We calculate the density, volume per atom and formation energy of 11 crystals that contain cadmium with PBEsol, using VASP, and collect the results below. Unlike the other columns, the mean atomic mass follows from the formula rather than from the calculations.

| crystal | structure | mean atomic mass (u) | density (g/cm³) | volume per atom (Å³) | formation energy (eV/atom) |
|---|---|---|---|---|---|
| KCdHCO3 | P-6m2 | 30.4 | 3.8 | 13.254 | -1.25 |
| Mg3Zn2Cd4Se9 | Cm | 75.8 | 4.8 | 26.133 | -0.80 |
| Mg3Cd5Si4 | P-43m | 62.3 | 4.9 | 21.055 | 0.04 |
| SrCdF4 | P4/nmm | 46.0 | 5.3 | 14.478 | -3.05 |
| Cd2Ge2As3P | C2 | 78.2 | 5.3 | 24.293 | -0.06 |
| MnCdAu2Cl6 | R3 | 77.4 | 5.6 | 23.088 | -0.63 |
| ScAlCd4O7 | P6_3/mmc | 48.7 | 5.9 | 13.782 | -1.85 |
| MnCdTe2 | P-3m1 | 105.6 | 7.0 | 25.187 | -0.08 |
| CdSnO2 | Pmn2_1 | 65.8 | 7.1 | 15.307 | -1.07 |
| Cd6Te5Se | P2/m | 116.0 | 7.3 | 26.300 | -0.28 |
| Cd4AuRh | I422 | 124.9 | 10.5 | 19.802 | -0.12 |

The volume per atom ranges from 13.254 Å³ for KCdHCO3 up to 26.300 Å³ for Cd6Te5Se. Crystals with a higher mean atomic mass mostly have a larger volume per atom as well. Compare Cd4AuRh and Mg3Zn2Cd4Se9. The mean atomic mass of Cd4AuRh is higher, 124.9 u against 75.8 u, yet its volume per atom of 19.802 Å³ is smaller than the 26.133 Å³ of Mg3Zn2Cd4Se9. Splitting the table, the 3 crystals that contain oxygen give a mean volume per atom of 14.114 Å³, the remaining ones 22.542 Å³.